Results for point defects in crystals that contain arsenic: defect formation energy and gap between filled and empty levels

We start with 18 point defects in crystals that contain arsenic. Their defect formation energy and gap between filled and empty levels were calculated with r2SCAN in VASP, and the table shows the results.

\begin{tabular}{lrrrr}
\hline
crystal & crystal structure & defect & defect formation energy (eV) & gap between filled and empty levels (eV) \\
\hline
Al7GaSb4As4 & Cm & As-on-Sb antisite (site 2 of 4), cell of 32 atoms & -0.71 & 0.969 \\
AlIn5As6 & P3m1 & As-on-In antisite (site 5 of 5), cell of 36 atoms & 2.06 & 0.063 \\
GaInAs2 & Cm & As vacancy (site 2 of 6), cell of 23 atoms & 2.89 & 0.000 \\
AlGaSbAs & R3m & Al-on-Ga antisite, cell of 28 atoms & -0.09 & 0.848 \\
In4AsP3 & P-43m & In-on-As antisite, cell of 32 atoms & 2.92 & 0.000 \\
Ga3AsP2 & Cm & P-on-As antisite (site 2 of 2), cell of 36 atoms & -0.14 & 1.750 \\
Al4SbAs2P & Pmm2 & Sb vacancy, cell of 31 atoms & 3.22 & 0.262 \\
Al4As3P & P-43m & H interstitial, cell of 33 atoms & 2.12 & 0.112 \\
Ca3Ag3SbAs2 & P-62m & Ag-on-Ca antisite, cell of 27 atoms & 3.10 & 0.000 \\
CdSnAs2 & I-42d & Cd vacancy, cell of 31 atoms & 2.54 & 0.000 \\
AlInBiAs & Pm & Bi-on-In antisite (site 1 of 2), cell of 32 atoms & 1.06 & 0.269 \\
Al4AsP3 & Amm2 & P vacancy (site 1 of 2), cell of 31 atoms & 4.67 & 0.000 \\
Al3BAs2P2 & P3m1 & As vacancy (next to 1 Al and 3 B), cell of 31 atoms & 2.21 & 0.524 \\
PtSbAs & P2\_13 & Sb-on-As antisite, cell of 48 atoms & 0.30 & 0.100 \\
Ga2SbAs & P-4m2 & As-on-Ga antisite, cell of 32 atoms & 1.78 & 0.000 \\
Al3As2P & Imm2 & As-on-P antisite, cell of 30 atoms & 0.23 & 1.780 \\
Ga3In2As5 & Imm2 & In vacancy, cell of 29 atoms & 3.61 & 0.000 \\
B2AsP & P-4m2 & As-on-B antisite, cell of 32 atoms & 4.46 & 0.000 \\
\hline
\end{tabular}

A larger gap between filled and empty levels and a lower defect formation energy tend to go together in these crystals, even if not every crystal fits the pattern. The Sb vacancy in Al4SbAs2P and the As-on-Ga antisite in Ga2SbAs are an example that does not fit. Although the gap between filled and empty levels of the Sb vacancy in Al4SbAs2P is larger (0.262 eV, versus 0.000 eV for the As-on-Ga antisite in Ga2SbAs), its defect formation energy is higher (3.22 eV, versus 1.78 eV). Comparing the As vacancy in Al3BAs2P2 with the Sb-on-As antisite in PtSbAs gives another counterexample. The gap between filled and empty levels of the As vacancy in Al3BAs2P2, at 0.524 eV, is larger than the 0.100 eV of the Sb-on-As antisite in PtSbAs, whereas its defect formation energy, at 2.21 eV, is higher than the 0.30 eV found for the Sb-on-As antisite in PtSbAs.